### Calculated Fermi velocity, net spin moment per atom, density of states near the Fermi level and mean nearest-neighbour distance for crystals of space group P4/mmm

Here are 10 crystals of space group P4/mmm. For each one we give the Fermi velocity, net spin moment per atom, density of states near the Fermi level and mean nearest-neighbour distance, calculated with PBEsol in VASP 6.6.1.

```
crystal  mean Fermi velocity (×10⁵ m/s)  net moment per atom (μB)  DOS within 0.2 eV of the Fermi level (states/eV per atom)  mean nearest-neighbour distance (Å)
LiCoO2                             3.13                       0.5                                                       0.68                                 1.87
Mn2FeNi                            2.39                       1.9                                                       0.99                                 2.43
ZnCo2Ni                            2.37                       0.9                                                       1.27                                 2.45
Mn2CoPd                            3.27                       2.2                                                       0.56                                 2.52
TiTaCo2                            2.90                       0.0                                                       1.37                                 2.59
FePt2Mo                            4.47                       0.8                                                       0.64                                 2.68
MnAl2W                             3.65                       0.6                                                       0.64                                 2.71
VAl2Ge                             3.92                       0.3                                                       0.61                                 2.71
FeAuPt2                            3.02                       1.0                                                       0.97                                 2.75
LaMnAg2                            4.09                       1.0                                                       0.73                                 2.87
```

In this table, the net spin moment per atom and the Fermi velocity show no clear relation. The largest net spin moment per atom belongs to Mn2CoPd (2.2 μB). The smallest net spin moment per atom belongs to TiTaCo2 (0.0 μB). The 4 crystals that contain manganese have a mean net spin moment per atom of 1.4 μB. For the others the mean is 0.6 μB.